**Gold-doped crystals: gap between filled and empty levels and maximum atomic spin moment**

We start with a table of 12 gold-doped crystals. Its columns show the gap between filled and empty levels and maximum atomic spin moment, each calculated with VASP at the PBEsol level.

```
crystal,crystal structure,defect,gap between filled and empty levels (eV),max. spin moment of an atom (μB)
Y2O3,Ia-3,"Au-doped, cell of 40 atoms",0.619,0.82
Al2CdS4,I-4,"Au-doped, cell of 35 atoms",0.113,0.26
Mg2TiGeO6,R3,"Au-doped, cell of 40 atoms",0.440,0.47
HfSiO4,I4_1/amd,"Au-doped, cell of 48 atoms",0.032,0.33
MgZnO2,R-3m,"Au-doped, cell of 28 atoms",0.279,0.48
MgO,rock salt,"Au-doped, cell of 32 atoms",0.471,0.49
Mg5ZnO6,Amm2,"Au-doped, cell of 48 atoms",0.357,0.42
Mg2ZnO3,P-6m2,"Au-doped, cell of 48 atoms",0.335,0.42
MnGeO3,R-3,"Au-doped, cell of 40 atoms",0.000,4.37
ZnGeO3,R-3,"Au-doped, cell of 40 atoms",0.000,0.51
MgScGaO4,R3m,"Au-doped, cell of 28 atoms",0.000,0.43
Al2O3,R-3c,"Au-doped, cell of 40 atoms",0.686,0.86
```

Knowing the gap between filled and empty levels of a crystal in this table tells us little about its maximum atomic spin moment. Averaged over the 3 crystals that contain germanium, the maximum atomic spin moment is 1.78 μB, compared with 0.50 μB for the remaining crystals.